This table holds the ionisation energy and minimum direct gap of 6 films that contain oxygen. All values were computed in the unnamed plane-wave code at the B3LYP level. These values rest on structures relaxed earlier with PBE.

| crystal | crystal structure | film | ionisation energy (eV) | minimum direct gap (eV) |
|---|---|---|---|---|
| TaAlN2O(010) | Cc | 12.2 Å | 5.96 | 2.745 |
| HfTiO4(100) | C2/m | 12.2 Å | 6.80 | 4.062 |
| TiO2(001) | Pnma | 18.1 Å | 7.74 | 4.446 |
| Zr3HfO8(010) | Immm | 10.4 Å | 8.17 | 4.468 |
| V2Cd2O7(110) | C2/m | 11.1 Å | 8.42 | 4.495 |
| CO2(001) | P4_12_12 | 8.5 Å | 10.70 | 8.066 |

The minimum direct gap is largest for CO2(001) (8.066 eV) and smallest for TaAlN2O(010) (2.745 eV). Ranking the crystals by ionisation energy reproduces their ranking by minimum direct gap exactly.